### Calculated distance to the site's neighbours and change in volume per atom for point defects in crystals that contain oxygen

The table lists distance to the site's neighbours and change in volume per atom for 7 point defects in crystals that contain oxygen. All values were calculated with PBEsol in VASP 6.6.1.

```
crystal    crystal structure                      defect  mean distance to neighbours (Å)  change in volume (%)
PbGeO3      cubic perovskite                      25% Ga                             2.65                   1.3
Mg3B2O6                 Pnnm  In-doped, cell of 44 atoms                             2.32                   2.8
SrSnCO                  P3m1   N-doped, cell of 36 atoms                             2.26                   0.4
Mg3CdO4                 Amm2  In-doped, cell of 32 atoms                             2.09                   0.4
NaSn2BiO6                 R3  Ga-doped, cell of 30 atoms                             2.04                  -1.9
AlCuO2                Pna2_1                    12.5% Zn                             2.02                   0.9
BaMoO3      cubic perovskite                     8.33% N                             1.90                   0.1
```

The trend is positive. A larger distance to the site's neighbours usually comes with a larger change in volume per atom. The trend fails for N-doped SrSnCO and AlCuO2 with 12.5% Zn. By distance to the site's neighbours, N-doped SrSnCO is ahead: 2.26 Å against 2.02 Å. By change in volume per atom, the result is smaller for N-doped SrSnCO: 0.4 % against 0.9 %. The distance to the site's neighbours spans from 1.90 Å for BaMoO3 with 8.33% N to 2.65 Å for PbGeO3 with 25% Ga.